The table below lists the change in volume per atom and distance to the site's neighbours of 16 point defects in crystals that contain carbon, all calculated with PET-MAD-S 1.6 in UPET.

| crystal | crystal structure | defect | change in volume (%) | mean distance to neighbours (Å) |
|---|---|---|---|---|
| SnGeSiC | P3m1 | 11.1% B, −3% biaxial strain in the (0001) plane | 0.43 | 1.97 |
| K2PtC2 | P-3m1 | 16.7% Au, +2% biaxial strain in the (0001) plane | 0.14 | 1.99 |
| VGaC2 | P3m1 | Ge-doped, cell of 32 atoms | -0.35 | 1.99 |
| WSiC2 | R3m | 25% Ga | 3.03 | 2.00 |
| Si2GeC | Cm | 16.7% Ga | 1.55 | 2.02 |
| Nb4V2C3 | C2/m | 25% W | 0.39 | 2.11 |
| Nb2C | CdI2 type | N-doped, cell of 27 atoms | -0.26 | 2.19 |
| HfC | rock salt | 12.5% Nb | -1.61 | 2.28 |
| Ti2Nb2CN3 | I4/mmm | Pb-doped, cell of 32 atoms | 2.77 | 2.29 |
| Ti3CN2 | C2/m | F-doped, cell of 36 atoms | 0.94 | 2.31 |
| Si4GeC2 | R3m | Al-doped, cell of 42 atoms | -0.05 | 2.34 |
| Zr2Ta3C5 | C2/m | 16.7% Pb | 3.79 | 2.41 |
| Si8Ge3C5 | P-4 | Sb-doped, cell of 32 atoms | 1.67 | 2.44 |
| Zr3CN | R3c | 12.5% S | 1.82 | 2.48 |
| Si3Ge4C | Pm | 6.25% Sb | 1.71 | 2.56 |
| TiTaAlC | P-3m1 | Si-doped, cell of 32 atoms | -0.97 | 2.93 |

The change in volume per atom runs from -1.61 % for HfC with 12.5% Nb up to 3.79 % for Zr2Ta3C5 with 16.7% Pb. Change in volume per atom and distance to the site's neighbours show no clear connection in this set of crystals. The distance to the site's neighbours hardly differs between HfC with 12.5% Nb (2.28 Å) and F-doped Ti3CN2 (2.31 Å), yet the change in volume per atom does: -1.61 % against 0.94 %.